Lattice thermal conductivity at 300 K, elastic constant C12, minimum optical phonon frequency and elastic constant C33 for a set of crystals of three elements

The lattice thermal conductivity at 300 K, elastic constant C12, minimum optical phonon frequency and elastic constant C33 of 8 crystals of three elements were computed with PBEsol in VASP 6.6.1. The table collects the results.

\begin{tabular}{lrrrrr}
\hline
crystal & structure & lattice thermal conductivity at 300 K (W/(m K)) & C12 (GPa) & min. optical phonon at Γ (cm⁻¹) & C33 (GPa) \\
\hline
NbAlO4 & I-4m2 & 14.36 & 119.8 & 171.01 & 222.8 \\
MgGeAs2 & I-42d & 8.92 & 43.9 & 62.50 & 67.5 \\
RbYS2 & R-3m & 4.16 & 24.9 & 78.05 & 83.5 \\
LiMgSb & P6\_3mc & 2.98 & 35.4 & 58.74 & 43.8 \\
CsZnAs & P-6m2 & 2.69 & 27.8 & 61.04 & 52.0 \\
CsLiS & P4/nmm & 1.83 & 12.0 & 60.30 & 26.5 \\
CsKS & P4/nmm & 0.69 & 6.6 & 44.60 & 32.7 \\
Hg3TeS2 & I-4m2 & 0.57 & 32.9 & 17.27 & 60.8 \\
\hline
\end{tabular}

Where the elastic constant C33 is higher, the elastic constant C12 is usually higher too. An exception is RbYS2. Its elastic constant C33 is higher than that of LiMgSb (83.5 GPa against 43.8 GPa), but its elastic constant C12 is lower: 24.9 GPa against 35.4 GPa. Crystals that contain sulfur (4 of them) have a mean elastic constant C12 of 19.1 GPa, compared with 56.7 GPa for the others. Of all entries, NbAlO4 has the highest elastic constant C12 (119.8 GPa). CsKS has the lowest (6.6 GPa).